Table of volume per atom, band gap, maximum zone-centre phonon frequency without LO shift and minimum optical phonon frequency for crystals that contain gallium

For 10 crystals that contain gallium, volume per atom, band gap, maximum zone-centre phonon frequency without LO shift and minimum optical phonon frequency were calculated with PBEsol using the unnamed plane-wave code and are tabulated below.

```
crystal              volume per atom (Å³)  band gap (eV)  max. phonon at Γ, no LO shift (cm⁻¹)  min. optical phonon at Γ (cm⁻¹)
GaAs (NiAs type)                   18.830            0.0                                   158                             91.9
GaNi4Sn2Sb (I4/mmm)                16.609            0.0                                   228                           -131.4
CaGa2 (P6_3/mmc)                   20.408            0.0                                   239                            110.0
HfZn3Ga3 (R-3m)                    17.427            0.0                                   240                             55.3
AlGa2In3Sb6 (C2)                   31.606            0.0                                   292                             43.0
AlGa2Sb3 (P3m1)                    28.717            0.2                                   323                             28.2
Ga3AlAs4 (P-43m)                   22.701            0.7                                   354                             71.6
Al4GaAs5 (R3m)                     22.810            1.2                                   380                             46.6
AlGa3P4 (Amm2)                     20.207            1.4                                   437                             76.4
Al3Ga2InP6 (Pm)                    21.099            1.3                                   440                             58.8
```

No clear link between volume per atom and minimum optical phonon frequency appears in these data. The highest minimum optical phonon frequency belongs to CaGa2, at 110.0 cm⁻¹. The lowest minimum optical phonon frequency belongs to GaNi4Sn2Sb, at -131.4 cm⁻¹.

Imaginary frequencies are listed as negative numbers. Where one appears, the structure is not stable in this form.